# Calculated volume per atom and lattice parameter b of crystals of space group P2/m that contain sulfur

Below are 13 crystals of space group P2/m that contain sulfur with their volume per atom and lattice parameter b, as calculated in GPAW with PBEsol. The mean atomic mass column is taken from the formula rather than from the calculations.

```
crystal       volume per atom (Å³)   b (Å)  mean atomic mass (u)
Pb3SeS2                     26.501  4.2172                   127
Sn3SeS2                     24.463  4.1074                    83
Cd2Sn4Se3S3                 23.681  4.0816                    86
CdGeSn4Se3S3                23.533  4.0564                    83
Cd4Te2SeS                   23.800  4.0343                   102
ScAg2SbS4                   19.409  3.8232                    64
Ge6SeS5                     19.364  3.8007                    56
Zn4Te2SeS                   19.724  3.7724                    78
AuBiS4                      22.803  3.7425                    89
Mg2ZnCd3S6                  18.413  3.7389                    54
Mg2ZnGe3S6                  17.904  3.7034                    44
Zn3SeS2                     17.223  3.5886                    57
CaTi2S4                     19.195  3.4963                    38
```

Pb3SeS2 comes out with the largest lattice parameter b, at 4.2172 Å, while CaTi2S4 has the smallest lattice parameter b, at 3.4963 Å. There is a rough trend that the lattice parameter b is larger where the volume per atom is larger. AuBiS4 and ScAg2SbS4 do not follow this. The volume per atom of AuBiS4 is larger (22.803 Å³ versus 19.409 Å³), but its lattice parameter b of 3.7425 Å is smaller than the 3.8232 Å of ScAg2SbS4. CaTi2S4 and Mg2ZnGe3S6 also go against the trend: the volume per atom of CaTi2S4 is larger (19.195 Å³ against 17.904 Å³), yet its lattice parameter b is smaller (3.4963 Å against 3.7034 Å). Crystals that contain tin (3 of them) have a mean lattice parameter b of 4.0818 Å, compared with 3.7917 Å for the others.